Table of density and mean nearest-neighbour distance for crystals that contain germanium

Calculations with PET-OMAD-S in UPET provide the density and mean nearest-neighbour distance of 10 crystals that contain germanium, which are given in the table below. The mean atomic mass follows from the formula and is therefore not a calculated result.

| crystal | structure | mean atomic mass (u) | density (g/cm³) | mean nearest-neighbour distance (Å) |
|---|---|---|---|---|
| PdPtGe2 | Pmn2_1 | 111.7 | 11.600 | 2.4833 |
| Pd2GePb | Pmn2_1 | 123.2 | 11.218 | 2.5940 |
| CoGe | P2_13 | 65.8 | 9.185 | 2.3585 |
| HgGeSe2 | Pmn2_1 | 107.8 | 7.531 | 2.4858 |
| SiGePbC | P3m1 | 80.0 | 6.741 | 2.2146 |
| ScVGe2 | Pmn2_1 | 60.3 | 6.214 | 2.5514 |
| SiGe7 | R3 | 67.1 | 5.452 | 2.4297 |
| Si5Ge7 | P3m1 | 54.1 | 4.181 | 2.3954 |
| GeO2 | Ima2 | 34.9 | 3.009 | 1.7464 |
| Si3GeO8 | C2 | 23.7 | 2.677 | 1.6339 |

The mean nearest-neighbour distance is largest for Pd2GePb, at 2.5940 Å, and smallest for Si3GeO8, at 1.6339 Å. In general, a larger mean nearest-neighbour distance goes together with a higher mean atomic mass. An exception is ScVGe2. Its mean nearest-neighbour distance of 2.5514 Å exceeds the 2.2146 Å of SiGePbC, but its mean atomic mass, 60.3 u, is lower than that of SiGePbC, 80.0 u.